Computed values of volume per atom and density for crystals that contain rhodium

The following table gives 9 crystals that contain rhodium together with their volume per atom and density, as obtained from PBEsol calculations run in VASP. Unlike the other columns, the mean atomic mass needs no calculation of this kind, since it is fixed by the formula.

```json
[
  {"crystal": "LiLa2Rh2", "structure": "P4/mbm", "volume per atom (Å³)": 22.12, "mean atomic mass (u)": 98.12, "density (g/cm³)": 7.36},
  {"crystal": "Li4RhH4", "structure": "I4/m", "volume per atom (Å³)": 8.66, "mean atomic mass (u)": 14.97, "density (g/cm³)": 2.87},
  {"crystal": "RhRu", "structure": "CsCl type", "volume per atom (Å³)": 13.83, "mean atomic mass (u)": 101.99, "density (g/cm³)": 12.24},
  {"crystal": "TiInRh2", "structure": "Heusler", "volume per atom (Å³)": 15.28, "mean atomic mass (u)": 92.13, "density (g/cm³)": 10.01},
  {"crystal": "NaLuRhSb", "structure": "F-43m", "volume per atom (Å³)": 18.61, "mean atomic mass (u)": 105.66, "density (g/cm³)": 9.43},
  {"crystal": "Rh3Te4", "structure": "C2/m", "volume per atom (Å³)": 21.42, "mean atomic mass (u)": 117.02, "density (g/cm³)": 9.07},
  {"crystal": "Rh3Te8", "structure": "R-3", "volume per atom (Å³)": 23.80, "mean atomic mass (u)": 120.87, "density (g/cm³)": 8.43},
  {"crystal": "TiCoRhRu", "structure": "Pmmm", "volume per atom (Å³)": 12.84, "mean atomic mass (u)": 77.69, "density (g/cm³)": 10.05},
  {"crystal": "Al2RhRu", "structure": "Pm", "volume per atom (Å³)": 13.13, "mean atomic mass (u)": 64.49, "density (g/cm³)": 8.16}
]
```

The mean atomic mass follows the volume per atom fairly well here. In most pairs of crystals, the one with the larger volume per atom also has the higher mean atomic mass. Look at LiLa2Rh2 and NaLuRhSb to see that the rule is not strict: LiLa2Rh2 has a larger volume per atom (22.12 Å³ against 18.61 Å³), but a lower mean atomic mass (98.12 u against 105.66 u). The 3 crystals that contain ruthenium have a mean volume per atom of 13.27 Å³, while the rest average 18.32 Å³. At one end of the range is Rh3Te8, whose volume per atom is largest in the table at 23.80 Å³, and at the other end is Li4RhH4, whose volume per atom is smallest, at 8.66 Å³.